**Worked example: densities of crystals that contain aluminium**

For this exercise we take 16 crystals that contain aluminium and tabulate their densities, values that were calculated with PBE using VASP. The mean atomic mass is fixed by the formula, so it is not among the calculated results.

<table>
<tr><th>crystal</th><th>mean atomic mass (u)</th><th>density (g/cm³)</th></tr>
<tr><td>Al3BN2 (I4/mmm)</td><td>20.0</td><td>2.15</td></tr>
<tr><td>Al3C (P6/mmm)</td><td>23.2</td><td>2.39</td></tr>
<tr><td>CaAl4O (P-6m2)</td><td>27.3</td><td>2.49</td></tr>
<tr><td>Al2BC3 (P-6m2)</td><td>16.8</td><td>2.64</td></tr>
<tr><td>MgAlC2N2 (C2/m)</td><td>17.2</td><td>2.74</td></tr>
<tr><td>AlGa2P3 (I-4m2)</td><td>43.2</td><td>3.43</td></tr>
<tr><td>AlGa2N2 (P4/mmm)</td><td>38.9</td><td>3.89</td></tr>
<tr><td>PrAlF (P4/mmm)</td><td>62.3</td><td>4.27</td></tr>
<tr><td>Sc2AlN3 (P4/mmm)</td><td>26.5</td><td>4.32</td></tr>
<tr><td>Ga3AlAs4 (Cm)</td><td>67.0</td><td>4.70</td></tr>
<tr><td>AlTe2 (P4/mmm)</td><td>94.1</td><td>5.41</td></tr>
<tr><td>V3AlN4 (P4/mmm)</td><td>29.5</td><td>5.61</td></tr>
<tr><td>Al3In8N12 (Cm)</td><td>50.8</td><td>5.65</td></tr>
<tr><td>Al6Co5Ni (P4/mmm)</td><td>42.9</td><td>6.08</td></tr>
<tr><td>AlNi2 (P-6m2)</td><td>48.1</td><td>6.43</td></tr>
<tr><td>Al2W2O (P4/mmm)</td><td>87.5</td><td>7.35</td></tr>
</table>

The density ranges from 2.15 g/cm³ for Al3BN2 up to 7.35 g/cm³ for Al2W2O. There is a general tendency for the density to be higher in crystals whose mean atomic mass is higher, even if not every pair follows it. PrAlF and V3AlN4 go against this tendency. PrAlF has the higher mean atomic mass (62.3 u against 29.5 u), yet its density is lower: 4.27 g/cm³ against 5.61 g/cm³. Although the atoms of PrAlF are heavier, it is the less dense of the two, because those atoms take up more room: the volume per atom is 24.2 Å³ for PrAlF, against 8.7 Å³ for V3AlN4. Since density is mean atomic mass divided by volume per atom, the larger volume outweighs the larger mass. Compare AlGa2P3 and Al6Co5Ni. Their mean atomic mass is almost equal (43.2 u and 42.9 u), while the density is 3.43 g/cm³ for the first and 6.08 g/cm³ for the second. Taking the 3 crystals that contain carbon as one group, we find a mean density of 2.59 g/cm³, and for all other crystals 4.75 g/cm³.